This table lists the elastic constant C11, elastic constant C33 and density of states near the Fermi level of 17 crystals of three elements, calculated with PBEsol in the unnamed code.

```
crystal   structure  C11 (GPa)  C33 (GPa)  DOS within 0.2 eV of the Fermi level (states/eV per atom)
VW3N4         P-6m2     691.27     795.30                                                       0.42
Ti4CN3       I4/mmm     623.82     594.65                                                       0.34
TaGaN2         P3m1     308.56     409.76                                                       0.43
AlRu2Mo      P4/mmm     376.45     388.87                                                       0.65
HfNbSi2      P4/mmm     209.62     343.33                                                       0.62
Ti3Rh2Mo     P4/mmm     274.29     340.29                                                       0.69
Ga2CS      P6_3/mmc     239.19     287.47                                                       0.17
AlCu2Mo3     P4/mmm     347.68     272.25                                                       0.58
NbNiGe       P6_3mc     324.07     255.98                                                       0.62
Ti2CuRu        P4mm     238.48     245.62                                                       0.92
LiTiO2         R-3m     331.03     239.91                                                       0.39
Zr2AlC     P6_3/mmc     274.66     236.55                                                       0.33
Pd4SiGe      P4/mmm     222.49     214.49                                                       0.31
ThSbS        P4/nmm     145.36     179.24                                                       0.45
AgPdSn2       P-3m1     111.72     146.86                                                       0.35
ScCdGe       P6_3mc     117.13     114.16                                                       0.45
BaZn2Ni         R3m     114.86      80.18                                                       0.65
```

There is no clear connection between the elastic constant C11 and the density of states near the Fermi level for these crystals. For the 3 crystals that contain carbon, the mean density of states near the Fermi level comes to 0.28 states/eV per atom. The remaining crystals average 0.54 states/eV per atom. The highest density of states near the Fermi level in the table belongs to Ti2CuRu, at 0.92 states/eV per atom, and the lowest density of states near the Fermi level belongs to Ga2CS, at 0.17 states/eV per atom. Ga2CS and Ti2CuRu have nearly the same elastic constant C11 (239.19 GPa and 238.48 GPa), but clearly different values of density of states near the Fermi level: 0.17 states/eV per atom and 0.92 states/eV per atom.